For 8 germanium-doped crystals that contain silicon, the substitution energy and gap between filled and empty levels below were calculated with r2SCAN using VASP.

\begin{tabular}{lrrrr}
\hline
crystal & crystal structure & defect & substitution energy (eV) & gap between filled and empty levels (eV) \\
\hline
Si5SnC6 & Cm & Ge-doped, cell of 36 atoms & 1.14 & 2.367 \\
CoSi & P2\_13 & Ge-doped, cell of 32 atoms & 1.06 & 0.000 \\
Cd2Si2As3P & C2 & Ge-doped, cell of 32 atoms & 1.49 & 0.139 \\
Si4SnC5 & Cm & Ge-doped, cell of 30 atoms & 1.34 & 1.413 \\
SiB3 & Imma & Ge-doped, cell of 32 atoms & 3.32 & 0.000 \\
BaSi2 & P4\_332 & Ge-doped, cell of 48 atoms & -0.20 & 0.192 \\
Cu2HgSiTe4 & I-42m & Ge-doped, cell of 40 atoms & 0.02 & 0.215 \\
Si & Ia-3 & Ge-doped, cell of 64 atoms & 0.22 & 0.000 \\
\hline
\end{tabular}

Across these crystals, gap between filled and empty levels and substitution energy vary without a clear connection.